Computed volume per atom and degree of spin polarisation near the Fermi level across crystals that contain lithium

Using VASP with PBEsol, the volume per atom and degree of spin polarisation near the Fermi level were calculated for 16 crystals that contain lithium, and the table below gives the values.

```json
[
  {"crystal": "Li2CoCuO4", "structure": "I-4m2", "volume per atom (Å³)": 8.158, "degree of spin polarisation (%)": 44.7},
  {"crystal": "Li4VH4", "structure": "I4/m", "volume per atom (Å³)": 9.198, "degree of spin polarisation (%)": 99.4},
  {"crystal": "Li2IrMoO6", "structure": "R3", "volume per atom (Å³)": 9.941, "degree of spin polarisation (%)": 48.3},
  {"crystal": "Na2LiMnF6", "structure": "Fm-3m", "volume per atom (Å³)": 11.540, "degree of spin polarisation (%)": 100.0},
  {"crystal": "Li3Ti2Ir3B", "structure": "R3m", "volume per atom (Å³)": 12.595, "degree of spin polarisation (%)": 2.6},
  {"crystal": "Li6CoAs2", "structure": "P-62m", "volume per atom (Å³)": 14.341, "degree of spin polarisation (%)": 43.7},
  {"crystal": "Cs2LiMnF6", "structure": "Fm-3m", "volume per atom (Å³)": 15.282, "degree of spin polarisation (%)": 100.0},
  {"crystal": "LiSmO2", "structure": "P6_3/mmc", "volume per atom (Å³)": 15.767, "degree of spin polarisation (%)": 100.0},
  {"crystal": "Li2CeP2", "structure": "P4/nmm", "volume per atom (Å³)": 16.492, "degree of spin polarisation (%)": 86.7},
  {"crystal": "LiReBiSb", "structure": "I4/mmm", "volume per atom (Å³)": 21.349, "degree of spin polarisation (%)": 3.7},
  {"crystal": "Li3Nd2Ag", "structure": "R-3m", "volume per atom (Å³)": 22.106, "degree of spin polarisation (%)": 73.1},
  {"crystal": "LiDySe2", "structure": "R-3m", "volume per atom (Å³)": 22.198, "degree of spin polarisation (%)": 98.1},
  {"crystal": "Li2Ce", "structure": "cubic Laves", "volume per atom (Å³)": 22.305, "degree of spin polarisation (%)": 65.5},
  {"crystal": "KLiCrCl6", "structure": "F-43m", "volume per atom (Å³)": 22.937, "degree of spin polarisation (%)": 98.0},
  {"crystal": "LiTbSn", "structure": "half-Heusler", "volume per atom (Å³)": 23.258, "degree of spin polarisation (%)": 95.6},
  {"crystal": "LiTbPb", "structure": "half-Heusler", "volume per atom (Å³)": 24.175, "degree of spin polarisation (%)": 95.8}
]
```

No clear relation between volume per atom and degree of spin polarisation near the Fermi level appears in this table. These calculations leave open whether each crystal can be made. Several may exist only on paper.